Table of electron affinity, minimum direct gap and surface energy for films that contain sulfur

Table 1 lists the electron affinity, minimum direct gap and surface energy of 11 films that contain sulfur. I calculated all values with r2SCAN in the unnamed plane-wave code.

```
crystal            crystal structure    film  electron affinity (eV)  minimum direct gap (eV)  surface energy (J/m²)
Ca2SF2(11-20)                  P-3m1   9.7 Å                   1.217                     3.56                    0.8
KAuS(100)                       Cmcm  12.5 Å                   2.179                     2.41                    0.2
Al2S3(10-10)                    R-3c   3.5 Å                   3.067                     3.50                    0.2
Be4CdSe2S3(11-20)                R3m   7.2 Å                   3.123                     3.15                    0.4
MgZn4S5(100)                    Imm2   5.7 Å                   3.188                     3.14                    0.6
BeAg2SnS4(100)                   I-4   8.4 Å                   3.829                     1.66                    0.8
GeSnSeS(11-20)                   R3m   8.0 Å                   3.841                     1.34                    0.2
Pb5Te2Se2S(11-20)                R3m   6.6 Å                   3.901                     1.01                    0.4
MgCdSeS(11-20)                  P3m1  16.7 Å                   3.941                     2.53                    0.5
Sc2TeS2(010)                    Immm  12.6 Å                   4.195                     1.60                    0.4
Zn3Hg2S5(11-20)                  R3m   7.8 Å                   4.246                     1.82                    0.3
```

Crystals with a larger electron affinity tend to have a smaller minimum direct gap, although the trend is not strict. This does not hold for MgCdSeS(11-20) and BeAg2SnS4(100). Although MgCdSeS(11-20) has the larger electron affinity (3.941 eV against 3.829 eV), its minimum direct gap (2.53 eV) is larger than that of BeAg2SnS4(100) (1.66 eV). Of the crystals in the table, Zn3Hg2S5(11-20) has the largest electron affinity, 4.246 eV, and Ca2SF2(11-20) has the smallest, 1.217 eV.